# Calculated elastic constant C44 and elastic constant C12 of crystals that contain gallium

For 10 crystals that contain gallium, the table gives the elastic constant C44 and elastic constant C12 as PET-OMAD-S calculations in UPET yield them.

```
crystal             C44 (GPa)  C12 (GPa)
ScGaCu2 (Heusler)       56.62      97.06
Ti2GaSi (P6_3/mmc)      88.76      99.94
Ga4In3As7 (R3m)         25.61      37.64
GaInAsP3 (P3m1)         29.39      66.62
TiGaNi2 (Heusler)       94.88     156.92
VGaNi2 (Heusler)       106.99     190.84
GaPt3 (I4/mcm)          83.82     144.87
Ga2S3 (R-3c)            18.14      79.23
GaAlN2 (I-42d)         150.71     145.39
AlGaBi2 (P-4m2)         26.25      20.34
```

The table shows a tendency for the elastic constant C44 to increase along with the elastic constant C12. Compare Ga2S3 with AlGaBi2: the elastic constant C12 of Ga2S3, 79.23 GPa, exceeds that of AlGaBi2, 20.34 GPa, yet the elastic constant C44 of Ga2S3, 18.14 GPa, is lower than the 26.25 GPa of AlGaBi2.